In this table you will find 13 crystals of space group P-6m2. I computed their density of states near the Fermi level and density with PBE, running the unnamed code.

```
crystal	DOS within 0.2 eV of the Fermi level (states/eV per atom)	density (g/cm³)
Y6MgAg	1.46	4.8
MnFe3	1.26	9.0
Cu2SeO	0.68	7.0
Ni3CuBi2	0.67	11.0
PdPtRu2Si2	0.66	11.1
Ca3NbAs2C	0.60	3.9
Nb3CrC2N2	0.53	7.6
TiWSi2	0.47	8.0
Pt4SiGe	0.44	15.6
GaAg2Sn	0.38	8.2
Sc2CuPbO6	0.31	5.9
ZnIn2PbO6	0.23	7.2
Sc2CdPbO6	0.11	6.0
```

Knowing the density of a crystal in this table tells us little about its density of states near the Fermi level. The 3 crystals that contain silicon have a mean density of 11.6 g/cm³, the others one of 7.1 g/cm³. The density ranges from 3.9 g/cm³ for Ca3NbAs2C up to 15.6 g/cm³ for Pt4SiGe. The densities I get from PBE are usually slightly too low, because the volumes come out slightly larger than measured. Calculations of this kind leave open whether each of these crystals can be made. A few exist only on paper.